With r2SCAN in GPAW 26.7.0, the band gaps were calculated for 8 crystals that contain arsenic. The table collects the results. Mean atomic masses are derived from the formulas and do not come from the calculations.

| crystal | band gap (eV) | mean atomic mass (u) |
|---|---|---|
| AlAsO4 (I-4) | 5.27 | 27.7 |
| KMgAs (P4/nmm) | 1.81 | 46.1 |
| Al6SbAs2P3 (Cm) | 1.05 | 43.9 |
| KZn4As3 (P4/mmm) | 0.37 | 65.7 |
| Al3Ga2In5Sb6As4 (Pm) | 0.15 | 91.2 |
| Cu3AsSe4 (Amm2) | 0.00 | 72.7 |
| Cd3BiAs2P (P-6m2) | 0.00 | 103.9 |
| CdHg3As8 (C222) | 0.00 | 109.5 |

- On the whole, band gap and mean atomic mass move in opposite directions: where the band gap is larger, the mean atomic mass tends to be lower.
- Not every pair follows this. KMgAs has a larger band gap than Al6SbAs2P3, 1.81 eV against 1.05 eV, yet its mean atomic mass is higher: 46.1 u against 43.9 u.
- Of the entries, 3 contain aluminium. Their mean band gap is 2.16 eV, while the remaining crystals average 0.44 eV.